## Crystals that contain lead: bulk modulus, effective hole mass and Debye temperature

This table holds calculated values of the bulk modulus, effective hole mass and Debye temperature for 8 crystals that contain lead, obtained with r2SCAN in the unnamed plane-wave code.

| crystal | structure | bulk modulus (GPa) | hole mass (mₑ) | elastic Debye temperature (K) |
|---|---|---|---|---|
| HfTiPb2O6 | P4mm | 121.0 | 0.56 | 331.8 |
| ZrTiPb2O6 | R3m | 130.3 | 0.67 | 283.9 |
| BaTaAlPbO6 | F-43m | 184.8 | 0.87 | 493.2 |
| LiRePb2O6 | Fm-3m | 107.7 | 0.49 | 306.4 |
| CdPb5S6 | C2/m | 55.9 | 0.49 | 219.8 |
| SiPbC2 | P3m1 | 147.3 | 0.32 | 488.3 |
| PbSe | rock salt | 51.5 | 0.14 | 205.0 |
| ScTaPb2O6 | Amm2 | 116.5 | 0.61 | 341.2 |

The bulk modulus ranges from 51.5 GPa for PbSe to 184.8 GPa for BaTaAlPbO6. Crystals with a higher bulk modulus tend to have a higher Debye temperature as well, though the relation is not strict.

The tendency does not hold for ZrTiPb2O6 and ScTaPb2O6. With 130.3 GPa against 116.5 GPa, ZrTiPb2O6 has the higher bulk modulus, yet its Debye temperature is lower: 283.9 K against 341.2 K. Splitting the table, we find a mean bulk modulus of 132.1 GPa for the 5 crystals that contain oxygen and of 84.9 GPa for the rest. Calculations of this kind do not show whether all of these crystals can be made, and some of them exist only on paper.